### Crystals with the zinc-blende structure that contain oxygen: lattice parameter a, band gap and formation energy

The table below gives calculated lattice parameter a, band gap and formation energy for 6 crystals with the zinc-blende structure that contain oxygen, obtained with r2SCAN as implemented in VASP.

```
crystal,a (Å),band gap (eV),formation energy (eV/atom)
HgO,5.24,0.00,-0.226
CuO,4.47,0.00,-0.559
LiO,4.37,0.00,-0.773
ZnO,4.56,1.12,-1.652
MgO,4.56,4.35,-2.887
BeO,3.80,7.77,-3.006
```

In most cases, the entries with a higher formation energy are those with a smaller band gap.